Below you'll find 20 crystals that contain copper with their Young's modulus and elastic constant C33. These are calculated values. The method was PET-OMat-S, run in UPET.

| crystal | structure | Young's modulus (GPa) | C33 (GPa) |
|---|---|---|---|
| InCuSnBi | P3m1 | 25 | 36.5 |
| RbScCuN2 | P-4m2 | 35 | 74.9 |
| CaGaCuP2 | I-4m2 | 46 | 108.9 |
| ScZn2CuSe4 | I-42m | 48 | 75.3 |
| NbCu3Se3S | R3m | 57 | 58.2 |
| GaCuAg | P3m1 | 58 | 146.6 |
| Cu3Mo2 | P4/nmm | 65 | 200.3 |
| Al6CuRu | P-6m2 | 75 | 214.8 |
| LaCu4Pd | R3m | 80 | 110.3 |
| CuAg | P3m1 | 82 | 167.4 |
| CoCu2Ag3 | P4mm | 90 | 124.3 |
| GaNiCu | P3m1 | 103 | 245.7 |
| Al3CoCuPt | P4mm | 104 | 180.8 |
| TiTaCu2 | P4/mmm | 110 | 168.4 |
| Ta2CoCu | P4/mmm | 112 | 256.3 |
| Al4Ni3Cu2Ru | P3m1 | 121 | 268.3 |
| Cu7Ag2Pt3 | P-4m2 | 132 | 203.1 |
| NdFeCuSi3 | P-6m2 | 165 | 291.4 |
| TaAlCoCu | P4mm | 193 | 215.9 |
| Co6Ni5Cu | P3m1 | 225 | 338.4 |

Co6Ni5Cu comes out with the highest Young's modulus, 225 GPa. At the other end is InCuSnBi, with 25 GPa. Crystals with a higher Young's modulus mostly have a higher elastic constant C33 as well. It is a tendency, not a strict rule. Compare CoCu2Ag3 with Cu3Mo2. CoCu2Ag3 has the higher Young's modulus of the two, 90 GPa against 65 GPa. Its elastic constant C33 is still lower, 124.3 GPa against 200.3 GPa.